## Calculated entropy at 298 K and Debye temperature for crystals of space group P4/mmm that contain nitrogen

What you see in the table are the entropy at 298 K and Debye temperature of 10 crystals of space group P4/mmm that contain nitrogen, calculated with PET-OMAD-S using UPET 0.3.1.

```
crystal	entropy at 298 K (J/(K·mol of atoms))	elastic Debye temperature (K)
ScHfN2	17	638.34
Sr2CaBiN	38	294.65
SrCa2BiN	35	328.32
ScAlN2	16	982.43
ScTiN2	14	904.97
HfTiN2	19	599.59
Hf2CN	21	515.24
ScZrN2	16	774.63
SrCa2SbN	34	382.63
LuTiN2	19	638.72
```

Roughly speaking, the crystals with the higher Debye temperature are the ones with the lower entropy at 298 K, though there are exceptions. ScAlN2 and ScTiN2 go against the trend. ScAlN2 has the higher Debye temperature of the two (982.43 K versus 904.97 K), but its entropy at 298 K of 16 J/(K·mol of atoms) is higher than the 14 J/(K·mol of atoms) we get for ScTiN2. In the series ScTiN2 14 J/(K·mol of atoms), ScZrN2 16 J/(K·mol of atoms), ScHfN2 17 J/(K·mol of atoms) we swap one element for the next one down its group, and each swap raises the entropy at 298 K. The entropy at 298 K is highest for Sr2CaBiN (38 J/(K·mol of atoms)) and lowest for ScTiN2 (14 J/(K·mol of atoms)).